**Table of band gap and density for crystals that contain sodium**

The band gap and density reported here for 8 crystals that contain sodium are calculated values. I obtained them with PBE, as implemented in GPAW 26.7.0, and list them in the table. Compared with experiment, PBE typically yields slightly larger volumes and thus slightly lower densities.

```
crystal     structure  band gap (eV)  density (g/cm³)
NaLiAu2Te2      P-3m1          0.000            7.309
NaScPd2        P4/mmm          0.000            6.054
NaBiS2           R-3m          1.423            5.035
NaHgAsS3           Cc          1.685            4.394
NaCrO2           R-3m          1.448            4.217
Na2Al2SiPb       P4mm          0.000            3.888
NaGeI3         P2_1/m          2.292            3.789
Na3Li2Cl5        C2/m          5.322            2.100
```

As a rule, though not without exception, a crystal with a larger band gap has a lower density here. The trend breaks down for NaBiS2 relative to Na2Al2SiPb. Its band gap is larger, at 1.423 eV against 0.000 eV, but its density is higher, at 5.035 g/cm³ against 3.888 g/cm³.